Using the unnamed code with PBE, we calculated the maximum shift of a host atom and density of states near the Fermi level for 9 copper vacancies. The table shows what came out.

| crystal | crystal structure | defect | max. shift of a host atom (Å) | DOS within 0.4 eV of the Fermi level (states/eV per atom) |
|---|---|---|---|---|
| LuCu5 | F-43m | Cu vacancy (16-fold site), cell of 23 atoms | 0.030 | 0.47 |
| Al4CuIr | R-3m | Cu vacancy, cell of 23 atoms | 0.035 | 0.37 |
| CuAu6 | R-3m | Cu vacancy, cell of 27 atoms | 0.038 | 0.31 |
| FeCu2GeS4 | I-42m | Cu vacancy, cell of 31 atoms | 0.070 | 0.35 |
| ZnNiCu2 | P4/mmm | Cu vacancy, cell of 31 atoms | 0.073 | 0.34 |
| Cu6SeS5 | P3m1 | Cu vacancy (site 6 of 6), cell of 35 atoms | 0.078 | 0.41 |
| SrCu4As2 | R-3m | Cu vacancy (next to 4 As and 6 Cu), cell of 27 atoms | 0.159 | 0.24 |
| Cu2H | R-3m | Cu vacancy, cell of 35 atoms | 0.224 | 0.17 |
| Li4CuAgBi2 | R3m | Cu vacancy, cell of 31 atoms | 0.354 | 0.11 |

Crystals with a larger maximum shift of a host atom mostly have a lower density of states near the Fermi level. The tendency does not hold everywhere. Compare the Cu vacancy in Cu6SeS5 and the Cu vacancy in CuAu6: the maximum shift of a host atom is 0.078 Å for the Cu vacancy in Cu6SeS5 and 0.038 Å for the Cu vacancy in CuAu6, while the density of states near the Fermi level is 0.41 states/eV per atom for the Cu vacancy in Cu6SeS5 and 0.31 states/eV per atom for the Cu vacancy in CuAu6, so the density of states near the Fermi level of the Cu vacancy in Cu6SeS5 is higher.